### Table of density, band gap and volume per atom for crystals of space group R-3m

Here are density, band gap and volume per atom for 11 crystals of space group R-3m. The calculations used SCAN and were carried out in GPAW 26.7.0.

| crystal | density (g/cm³) | band gap (eV) | volume per atom (Å³) |
|---|---|---|---|
| GaTlTe2 | 7.63 | 0.0 | 28.8 |
| NaCoO2 | 5.07 | 2.3 | 9.3 |
| Zr3SiO8 | 5.72 | 3.1 | 10.4 |
| CuPt | 16.13 | 0.0 | 13.3 |
| RhRu | 12.49 | 0.0 | 13.6 |
| Rb2Sn2O3 | 4.71 | 1.3 | 23.0 |
| BaHgO2 | 6.39 | 2.9 | 24.0 |
| LiGaS2 | 3.55 | 1.6 | 16.4 |
| RbKSn2O3 | 4.40 | 1.3 | 22.1 |
| LiScS2 | 2.69 | 1.9 | 17.9 |
| LiNbN2 | 5.12 | 1.3 | 10.4 |

The volume per atom ranges from 9.3 Å³ for NaCoO2 to 28.8 Å³ for GaTlTe2. Sorting by volume per atom gives no clear order in band gap.